### Computed values of formation energy and mean nearest-neighbour distance, crystals of space group P-4m2

This table holds the calculated formation energy and mean nearest-neighbour distance of 11 crystals of space group P-4m2. The calculations were done in the unnamed code at the PBE level. Keep in mind that the mean atomic mass comes from the chemical formula, not from the calculations.

| crystal | formation energy (eV/atom) | mean atomic mass (u) | mean nearest-neighbour distance (Å) |
|---|---|---|---|
| Si2GeC | 0.3036 | 35 | 2.08 |
| Si14GeSn | 0.0468 | 37 | 2.39 |
| TaAlO4 | -2.6968 | 45 | 1.92 |
| ScTaO4 | -3.0316 | 48 | 2.02 |
| V3Zn3Ga2N2 | -0.0948 | 52 | 2.18 |
| ZnSnO2 | -1.0558 | 54 | 2.10 |
| Hf3VO8 | -3.0327 | 60 | 2.03 |
| Hf3SnO8 | -2.9192 | 65 | 2.06 |
| Ge3Sn | 0.0403 | 84 | 2.57 |
| HgCdTe2 | -0.3107 | 142 | 2.87 |
| GeSnPb14 | 0.2470 | 193 | 2.96 |

Of all crystals here, Hf3VO8 comes out with the lowest formation energy, -3.0327 eV/atom. At the other end is Si2GeC, with 0.3036 eV/atom. On the whole, a larger mean nearest-neighbour distance tends to come with a higher formation energy. This does not hold for HgCdTe2 and Si2GeC. The mean nearest-neighbour distance of HgCdTe2 is larger (2.87 Å against 2.08 Å), but its formation energy of -0.3107 eV/atom is lower than the 0.3036 eV/atom of Si2GeC. The mean nearest-neighbour distance is almost equal for Si2GeC (2.08 Å) and ZnSnO2 (2.10 Å). Their formation energy differs clearly, with 0.3036 eV/atom against -1.0558 eV/atom. Averaged over the 5 crystals that contain oxygen, the formation energy is -2.5472 eV/atom. For the remaining crystals the mean is 0.0387 eV/atom.